**Values of electron affinity, band gap and ionisation energy across films with (11-20) faces that contain phosphorus**

The table below holds the electron affinity, band gap and ionisation energy of 9 films with (11-20) faces that contain phosphorus, obtained from LDA calculations performed in CP2K. The structures used here were obtained from an earlier relaxation with PBE.

```
crystal             crystal structure   film  electron affinity (eV)  band gap (eV)  ionisation energy (eV)
Al2AsP(11-20)                    P3m1  4.0 Å                     3.9            2.1                    5.92
Al5SbAs3P(11-20)                  R3m  4.1 Å                     3.8            1.9                    5.72
In3AsP2(11-20)                   P3m1  4.3 Å                     3.8            1.7                    5.47
AlIn2AsP2(11-20)                 P3m1  8.3 Å                     4.1            1.3                    5.44
Al2In3As2P3(11-20)                R3m  8.3 Å                     4.1            1.3                    5.42
AlGa2P3(11-20)                   P3m1  7.8 Å                     4.4            1.2                    5.64
In5Sb2As2P(11-20)                 R3m  6.7 Å                     4.6            0.5                    5.02
Ga5As3P2(11-20)                   R3m  6.0 Å                     4.9            0.4                    5.28
Ga5As4P(11-20)                    R3m  6.0 Å                     4.9            0.3                    5.19
```

The ionisation energy spans from 5.02 eV for In5Sb2As2P(11-20) to 5.92 eV for Al2AsP(11-20). Crystals with a larger band gap tend to have a higher ionisation energy as well. The trend does not hold for AlIn2AsP2(11-20) and AlGa2P3(11-20). Although the band gap of AlIn2AsP2(11-20) is larger (1.3 eV versus 1.2 eV), its ionisation energy, 5.44 eV, is lower than that of AlGa2P3(11-20), 5.64 eV.